The table covers 12 films with (10-10) faces. For each one it lists the surface energy, electron affinity and minimum direct gap, as calculated in Quantum ESPRESSO 7.5 with PBEsol.

```
crystal            crystal structure    film  surface energy (J/m²)  electron affinity (eV)  minimum direct gap (eV)
GaInS3(10-10)                    R32   3.7 Å                   0.14                   4.425                      1.9
ZnHgSe2(10-10)                P6_3mc   7.2 Å                   0.27                   4.667                      0.7
MgTe(10-10)                 wurtzite   4.0 Å                   0.30                   2.967                      2.9
YF3(10-10)                     P-3m1  10.2 Å                   0.41                   1.857                      7.0
GaSb(10-10)                 wurtzite   3.7 Å                   0.43                   3.763                      1.6
AlSb(10-10)                 wurtzite   3.8 Å                   0.50                   3.417                      2.0
Ca2HN(10-10)                   P-3m1   6.0 Å                   0.53                   1.606                      2.0
K2Ge2Pb2O7(10-10)                P-3  15.0 Å                   0.58                   2.293                      2.5
AlGaCu2O4(10-10)               P-3m1   5.0 Å                   0.85                   3.957                      1.8
AlP(10-10)                  wurtzite  13.4 Å                   0.88                   4.062                      1.8
InN(10-10)                  wurtzite   6.1 Å                   1.27                   4.635                      0.6
BP(10-10)                   wurtzite   5.5 Å                   1.63                   4.584                      1.6
```

In most cases, going to a crystal with a larger electron affinity brings a smaller minimum direct gap. A counterexample is GaInS3(10-10), which has a larger electron affinity than GaSb(10-10) (4.425 eV against 3.763 eV) and still a minimum direct gap that is larger (1.9 eV against 1.6 eV). Of all the crystals listed, YF3(10-10) has the largest minimum direct gap (7.0 eV) and InN(10-10) the smallest (0.6 eV).